# Crystals that contain boron: calculated formation energy and maximum atomic spin moment

For this part of the work we calculated the formation energy and maximum atomic spin moment of 9 crystals that contain boron, using PBE as implemented in VASP 6.6.1, and the results are collected in the table below. The column for mean atomic mass is derived from the formulas alone and required no calculation. The calculations do not establish that all of these crystals can be made, and some of them are purely hypothetical.

| crystal | formation energy (eV/atom) | mean atomic mass (u) | max. spin moment of an atom (μB) |
|---|---|---|---|
| Zn2Ni5B2As (P4/mbm) | -0.19 | 52.1 | 0.0 |
| HfVB2 (P6_3/mmc) | -0.62 | 62.8 | 0.0 |
| Ni3W2B5 (Imm2) | -0.19 | 59.8 | 0.0 |
| TaCoB2 (Pnma) | -0.64 | 65.4 | 0.0 |
| ScMnB4 (Pbam) | -0.70 | 23.9 | 0.9 |
| Cr2FeCoMo2B4 (P2/m) | -0.40 | 45.4 | 1.7 |
| Cr3Fe2B (P4_132) | 0.09 | 46.4 | 1.9 |
| Fe3Ni5B4 (Pm) | -0.25 | 42.0 | 2.1 |
| GdGa3B4O12 (R32) | -2.36 | 30.1 | 6.8 |

The table suggests that a higher mean atomic mass goes, more often than not, with a smaller maximum atomic spin moment. This tendency does not hold everywhere. Cr3Fe2B has a higher mean atomic mass than ScMnB4 (46.4 u against 23.9 u), yet its maximum atomic spin moment of 1.9 μB is larger than the 0.9 μB of ScMnB4.